The table below lists the maximum gap near the Fermi level, maximum atomic spin moment and defect formation energy of 8 point defects in crystals that contain sulfur, all calculated with PBE in VASP.

| crystal | crystal structure | defect | max. gap near the Fermi level (eV) | max. spin moment of an atom (μB) | defect formation energy (eV) |
|---|---|---|---|---|---|
| Mg2SeS | P-4m2 | Mg vacancy, cell of 31 atoms | 2.4 | 0.299 | 5.503 |
| MnSO4 | Cmcm | S interstitial, cell of 37 atoms | 1.4 | 4.528 | 3.120 |
| LiAlS2 | P3m1 | Li vacancy, cell of 35 atoms | 1.3 | 0.153 | 3.233 |
| MnZnS2 | Cm | Zn-on-Mn antisite, cell of 32 atoms | 1.2 | 4.139 | −0.279 |
| PtS2 | – | Pt vacancy, sheet, cell of 35 atoms | 0.9 | 0.338 | 5.024 |
| HfTiS4 | – | Ti vacancy, sheet, cell of 35 atoms | 0.5 | 0.269 | 7.783 |
| MgMnS2 | Cm | S vacancy (next to 3 Mg and 2 Mn), cell of 31 atoms | 0.4 | 4.174 | 3.549 |
| MgCd2Te2S | I-4m2 | Te-on-Cd antisite, cell of 30 atoms | 0.2 | 0.555 | 2.553 |

In this table, maximum atomic spin moment and maximum gap near the Fermi level show no clear relation. Of all the crystals listed, the Mg vacancy in Mg2SeS has the largest maximum gap near the Fermi level (2.4 eV) and the Te-on-Cd antisite in MgCd2Te2S the smallest maximum gap near the Fermi level (0.2 eV). The energies given are those of neutral defects, where atoms are exchanged with the pure elements.